**Screening crystals of two elements by birefringence, refractive index and density**

Here we give the birefringence, refractive index and density for 7 crystals of two elements. These are calculated values, obtained with PBEsol in VASP.

```json
[
  {"crystal": "ScF3 (R-3c)", "birefringence, extraordinary less ordinary index": 0.00, "long-wavelength refractive index": 1.503, "density (g/cm³)": 2.605},
  {"crystal": "NaO (P-62m)", "birefringence, extraordinary less ordinary index": 0.14, "long-wavelength refractive index": 1.583, "density (g/cm³)": 2.629},
  {"crystal": "BP (zinc blende)", "birefringence, extraordinary less ordinary index": 0.00, "long-wavelength refractive index": 3.055, "density (g/cm³)": 3.003},
  {"crystal": "CO2 (P3_121)", "birefringence, extraordinary less ordinary index": 0.05, "long-wavelength refractive index": 1.867, "density (g/cm³)": 3.397},
  {"crystal": "MgF2 (Pa-3)", "birefringence, extraordinary less ordinary index": 0.00, "long-wavelength refractive index": 1.451, "density (g/cm³)": 3.432},
  {"crystal": "RbO (P-62m)", "birefringence, extraordinary less ordinary index": 0.05, "long-wavelength refractive index": 1.687, "density (g/cm³)": 4.090},
  {"crystal": "SrO (P6_3/mmc)", "birefringence, extraordinary less ordinary index": 0.02, "long-wavelength refractive index": 1.853, "density (g/cm³)": 4.304}
]
```

No clear relation between density and refractive index shows up in this table. The highest density in the table, 4.304 g/cm³, is found for SrO. At the other end, ScF3 has the lowest density, 2.605 g/cm³. Averaged over the 4 crystals that contain oxygen, the density is 3.605 g/cm³. For the remaining crystals the mean is 3.013 g/cm³.